## Table of elastic constant C44, Drude plasma energy and elastic constant C33 for crystals that contain arsenic

For 10 crystals that contain arsenic, the elastic constant C44, Drude plasma energy and elastic constant C33 were calculated with r2SCAN using the unnamed plane-wave code. The results are given in the table.

```
crystal           C44 (GPa)  Drude plasma energy (eV)  C33 (GPa)
TaAs2 (I4/mmm)         70.4                       8.4      259.7
Mo2AsP (P-6m2)        165.7                       5.2      457.5
WSiAs (P4/nmm)         96.5                       4.4      290.2
TaWMoAs3 (P3m1)       168.9                       4.2      399.3
Ti2AsC (R-3m)         119.9                       4.2      282.7
MoSiAs (P4/nmm)        90.5                       4.2      285.6
NbAs (NiAs type)       96.9                       2.5      251.1
Nb2AsP (P-6m2)        176.8                       2.0      381.3
Ta2AsP (P-6m2)        194.6                       2.0      416.5
NbAs (WC type)        170.6                       2.0      352.8
```

In general, the elastic constant C44 is lower where the Drude plasma energy is higher. One deviation concerns Mo2AsP and MoSiAs: with 5.2 eV against 4.2 eV, Mo2AsP has the higher Drude plasma energy, yet its elastic constant C44, 165.7 GPa, is higher than the 90.5 GPa of MoSiAs. The 3 crystals that contain niobium have a mean Drude plasma energy of 2.2 eV, compared with 4.7 eV for the others.